**The densities of states near the Fermi level of crystals of space group P4/nmm**

Calculations with LDA, carried out in GPAW with local orbitals, give the densities of states near the Fermi level of the 7 crystals of space group P4/nmm listed below. Before these calculations, all structures were relaxed with PBEsol. Derived from the formula alone, the mean atomic mass is not a calculated result.

```
crystal  mean atomic mass (u)  DOS within 0.2 eV of the Fermi level (states/eV per atom)
YTiGa                      69                                                       1.27
YTiSn                      85                                                       1.10
YTiGe                      70                                                       1.07
Nb2Cu3                     75                                                       0.82
Ta2Cu3                    111                                                       0.74
Cu3Mo2                     77                                                       0.61
LiMnAs                     46                                                       0.58
```

Within this set, the mean atomic mass and the density of states near the Fermi level do not follow each other in any clear way. The 3 crystals that contain titanium have a mean density of states near the Fermi level of 1.15 states/eV per atom, the others one of 0.69 states/eV per atom. Among these crystals, the highest density of states near the Fermi level belongs to YTiGa (1.27 states/eV per atom) and the lowest density of states near the Fermi level to LiMnAs (0.58 states/eV per atom).